In this example, the unnamed code and HSE06 were used to calculate the change in volume per atom, distance to the site's neighbours and maximum gap near the Fermi level for 12 point defects in crystals that contain germanium, and the results are collected in the table below.

\begin{tabular}{lrrrrr}
\hline
crystal & crystal structure & defect & change in volume (\%) & mean distance to neighbours (Å) & max. gap near the Fermi level (eV) \\
\hline
GeO2 & P4\_2/mnm & Pb-doped, cell of 24 atoms & 5.930 & 2.0784 & 3.031 \\
ZnGeO3 & R3c & S-doped, cell of 40 atoms & 3.664 & 2.1916 & 2.738 \\
CaTiGeO5 & C2/c & Pb-doped, cell of 32 atoms & 3.580 & 2.0122 & 3.608 \\
Mg2GeO4 & spinel & S-doped, cell of 56 atoms & 2.696 & 2.0972 & 3.855 \\
CdGeP2 & I-42d & Bi-doped, cell of 40 atoms & 2.497 & 2.6588 & 0.588 \\
GeS2 & I-42d & Br-doped, cell of 48 atoms & 2.289 & 2.4967 & 2.045 \\
In2GeTe & I-42d & Sn-doped, cell of 32 atoms & 1.385 & 2.7642 & 0.353 \\
CdAg2GeTe4 & I-42m & Sn-doped, cell of 32 atoms & 1.290 & 2.7672 & 0.571 \\
ZnGeP2 & I-42d & Ga-doped, cell of 40 atoms & 0.249 & 2.3785 & 1.883 \\
Cu2GeO4 & I4\_1/amd & Ga-doped, cell of 28 atoms & -0.114 & 1.8617 & 2.712 \\
GeTe & R3m & Nb-doped, cell of 54 atoms & -0.625 & 2.9443 & 0.748 \\
ZnCu2GeSe4 & I-42m & P-doped, cell of 32 atoms & -0.933 & 2.2924 & 0.663 \\
\hline
\end{tabular}

A quick scan shows that the maximum gap near the Fermi level ranges from 0.353 eV for Sn-doped In2GeTe up to 3.855 eV for S-doped Mg2GeO4. As a general pattern, the distance to the site's neighbours tends to be smaller where the maximum gap near the Fermi level is larger. Some crystals may not follow it. Not every pair follows it. Compare S-doped Mg2GeO4 and Ga-doped Cu2GeO4: the maximum gap near the Fermi level of S-doped Mg2GeO4 is 3.855 eV, that of Ga-doped Cu2GeO4 is 2.712 eV, but for the distance to the site's neighbours we find 2.0972 Å for S-doped Mg2GeO4 and 1.8617 Å for Ga-doped Cu2GeO4, so the distance to the site's neighbours of S-doped Mg2GeO4 is larger. Likewise, comparing Br-doped GeS2 and P-doped ZnCu2GeSe4 shows that the tendency does not always hold. The maximum gap near the Fermi level is larger for Br-doped GeS2 (2.045 eV) than for P-doped ZnCu2GeSe4 (0.663 eV), but the distance to the site's neighbours is larger for Br-doped GeS2 (2.4967 Å) than for P-doped ZnCu2GeSe4 (2.2924 Å).